This section reports calculated values of the electron affinity, surface energy and band gap for 14 films with (110) faces. All calculations were carried out in VASP at the PBE level.

```
crystal       crystal structure    film  electron affinity (eV)  surface energy (J/m²)  band gap (eV)
CsKF2(110)               P4/mmm   5.8 Å                     0.9                  0.089            4.3
BaSrO2(110)              P4/mmm   5.4 Å                     1.2                  0.300            1.6
CsCl(110)             rock salt  17.5 Å                     1.3                  0.183            4.2
CsI(110)              rock salt  16.7 Å                     1.7                  0.135            3.4
SrH2(110)              fluorite  10.4 Å                     1.8                  0.477            1.4
LiCuH2(110)               I-42d   6.0 Å                     2.6                  0.558            1.7
Ba2AgSb(110)            Heusler  14.8 Å                     2.7                  0.422            0.3
MgO(110)              rock salt   6.0 Å                     2.8                  2.119            1.9
TiC(110)            zinc blende  10.0 Å                     3.4                  1.879            0.3
InBi(110)           zinc blende   4.8 Å                     3.7                  0.211            0.7
LiInTe2(110)              I-42d   6.9 Å                     3.8                  0.286            1.7
InSb(110)           zinc blende  18.8 Å                     4.3                  0.356            0.3
AlP(110)            zinc blende  13.5 Å                     4.6                  0.893            1.1
HfVO4(110)               I4_1md   4.7 Å                     4.6                  0.813            0.2
```

Separating out the 3 crystals that contain caesium gives a mean electron affinity of 1.3 eV for this subset and 3.2 eV for the others. In general, the electron affinity is smaller where the band gap is larger. A counterexample is provided by LiInTe2(110) and Ba2AgSb(110). The former has the larger band gap, 1.7 eV as opposed to 0.3 eV, but the larger electron affinity, 3.8 eV as opposed to 2.7 eV.